Calculated lattice parameter c and density for crystals with the wurtzite structure

The table lists the lattice parameter c and density of 10 crystals with the wurtzite structure. All values were calculated with PET-OMat-S in UPET.

```
crystal,c (Å),density (g/cm³)
WAs,8.88,12.2
CdSb,8.57,5.8
InBi,7.92,6.7
HgTe,7.71,7.4
LiI,7.41,3.3
HgS,6.92,7.2
LiBr,6.76,2.8
SiGe,6.50,3.8
MgS,6.47,2.0
NiS,6.12,4.8
```

At the top of the range in density stands WAs, with 12.2 g/cm³. At the bottom stands MgS, with 2.0 g/cm³. Crystals with a higher density mostly have a larger lattice parameter c as well. This is a tendency, not a strict rule. Against this tendency, the lattice parameter c of NiS (6.12 Å) is smaller than that of LiBr (6.76 Å), although NiS has a higher density (4.8 g/cm³ against 2.8 g/cm³). HgTe and CdSb form a further exception. Density: 7.4 g/cm³ for HgTe, 5.8 g/cm³ for CdSb. So the higher density belongs to HgTe. Lattice parameter c: 7.71 Å for HgTe, 8.57 Å for CdSb. Against the tendency, the lattice parameter c of HgTe is smaller.